### Point defects in crystals that contain silicon and their calculated gap between filled and empty levels, defect formation energy and outward shift of the neighbours

For 8 point defects in crystals that contain silicon, the gap between filled and empty levels, defect formation energy and outward shift of the neighbours given in the table were obtained from r2SCAN calculations performed with VASP.

| crystal | crystal structure | defect | gap between filled and empty levels (eV) | defect formation energy (eV) | mean outward shift of neighbours (Å) |
|---|---|---|---|---|---|
| Ru4Si3Ge | R3 | Ru-on-Ge antisite, cell of 32 atoms | 0.0 | 2.25 | -0.030 |
| TiSiO4 | C2/m | O vacancy (next to 3 Si), cell of 35 atoms | 0.0 | 3.63 | 0.226 |
| Si2C3 | I-4m2 | C vacancy (site 4 of 4), cell of 49 atoms | 1.1 | 4.05 | -0.075 |
| Ge2SiN4 | P2_1/m | Si-on-Ge antisite (site 2 of 2), cell of 28 atoms | 3.5 | -2.56 | -0.081 |
| Si5GeSn2 | Amm2 | Si-on-Ge antisite, cell of 32 atoms | 0.3 | 0.04 | -0.034 |
| Si7Ge | Cm | Ge vacancy, cell of 31 atoms | 0.8 | 3.34 | 0.393 |
| Si5Ge7 | R3 | Si vacancy (site 5 of 5), cell of 23 atoms | 0.0 | 3.01 | -0.184 |
| Si5Ge | Cmc2_1 | Si-on-Ge antisite, cell of 36 atoms | 0.7 | -0.18 | -0.035 |

Comparing the outward shift of the neighbours with the gap between filled and empty levels, we find no clear trend in this table.